# Density of states near the Fermi level and work function across single layers

Below you'll find 10 single layers with their density of states near the Fermi level and work function. These are calculated values. The method was optB88-vdW, run in SIESTA. The geometries come from an earlier relaxation with PBE+D3(BJ). That is not the method behind the values here.

| crystal | DOS within 0.2 eV of the Fermi level (states/eV per atom) | work function (eV) |
|---|---|---|
| TaS2 | 0.778 | 6.171 |
| VWS4 | 0.524 | 5.955 |
| Nb2CS2 | 0.294 | 5.736 |
| NbWSe4 | 0.593 | 5.694 |
| TaNbS4 | 0.515 | 5.491 |
| NbSbSe4 | 0.199 | 5.473 |
| TiBr3 | 0.773 | 5.105 |
| Mo3Se4 | 0.622 | 5.032 |
| Ca2FeClO3 | 0.378 | 4.994 |
| Ti5AlI2 | 1.030 | 3.796 |

TaS2 has the largest work function in the table, at 6.171 eV. Ti5AlI2 has the smallest, at 3.796 eV. In this set, the work function doesn't follow the density of states near the Fermi level in any clear direction.